**Mean nearest-neighbour distance and formation energy across crystals that contain platinum**

Listed are 16 crystals that contain platinum with their mean nearest-neighbour distance and formation energy, as calculated with PBEsol in SIESTA 5.4.2. Unlike the other columns, the mean atomic mass comes from the formula alone.

| crystal | structure | mean nearest-neighbour distance (Å) | formation energy (eV/atom) | mean atomic mass (u) |
|---|---|---|---|---|
| MgPtO2 | R-3m | 1.947 | -1.493 | 62.85 |
| ZnPtSeO | R3m | 2.065 | -0.459 | 88.86 |
| CaMgPt6O8 | Pm-3 | 2.092 | -1.099 | 85.18 |
| SrCaPt6O8 | Pm-3 | 2.113 | -1.233 | 89.14 |
| CaPt6PbO8 | Pm-3 | 2.120 | -0.935 | 96.61 |
| PtSO | Cmmm | 2.125 | -0.287 | 81.05 |
| Ni2PdPtSi4 | Pm | 2.332 | -0.610 | 66.40 |
| Ni3PtSi4 | R3 | 2.369 | -0.461 | 60.44 |
| NiPtSi | P6_3/mmc | 2.426 | -0.551 | 93.95 |
| Ti2Ni2PtGe | Pmn2_1 | 2.456 | -0.584 | 80.14 |
| CoNiPtW | Pmmm | 2.563 | -0.061 | 124.14 |
| VPt | Pmma | 2.651 | -0.584 | 123.01 |
| AgPtMo2 | Pmm2 | 2.717 | 0.100 | 123.71 |
| PtSn2 | fluorite | 2.801 | -0.432 | 144.17 |
| Pt7Sn | Fm-3m | 2.806 | -0.178 | 185.53 |
| PtBi | NiAs type | 2.809 | -0.162 | 202.03 |

- Where the mean nearest-neighbour distance is larger, the mean atomic mass is mostly higher as well.
- An exception: the mean nearest-neighbour distance of Ni3PtSi4 is larger than that of ZnPtSeO (2.369 Å against 2.065 Å), whereas its mean atomic mass is lower (60.44 u against 88.86 u).
- Of the crystals listed, PtBi has the largest mean nearest-neighbour distance (2.809 Å) and MgPtO2 the smallest mean nearest-neighbour distance (1.947 Å).